## Oxygen interstitials: calculated maximum shift of a host atom and defect formation energy

What follows is a table of 7 oxygen interstitials together with their maximum shift of a host atom and defect formation energy, each value calculated with MACE-MPA-0+D3(BJ) in MACE.

```
crystal  crystal structure                                                                     defect  max. shift of a host atom (Å)  defect formation energy (eV)
LiH2BrO               Cmcm                                           O interstitial, cell of 41 atoms                           0.42                           0.3
AlInAsP                R3m                                           O interstitial, cell of 29 atoms                           0.48                          -2.7
LiCu3O2               R-3m                                           O interstitial, cell of 25 atoms                           0.59                          -0.3
SiGe3O8                 C2                                           O interstitial, cell of 25 atoms                           0.62                           1.7
HfTi3O8               C222                                           O interstitial, cell of 37 atoms                           0.72                           1.2
SiO2                  Pnnm  O interstitial, +0.8% biaxial strain in the (100) plane, cell of 25 atoms                           0.75                           5.3
MgZn2O3             Cmc2_1                                           O interstitial, cell of 25 atoms                           1.02                           1.4
```

The highest defect formation energy in this set belongs to the O interstitial in SiO2 (5.3 eV), and the lowest defect formation energy belongs to the O interstitial in AlInAsP (-2.7 eV). In general, a higher defect formation energy goes along with a larger maximum shift of a host atom in these crystals, with some exceptions. One exception is the O interstitial in LiH2BrO compared with the O interstitial in AlInAsP. Although the defect formation energy of the O interstitial in LiH2BrO is higher, at 0.3 eV against -2.7 eV, its maximum shift of a host atom of 0.42 Å is smaller than the 0.48 Å of the O interstitial in AlInAsP.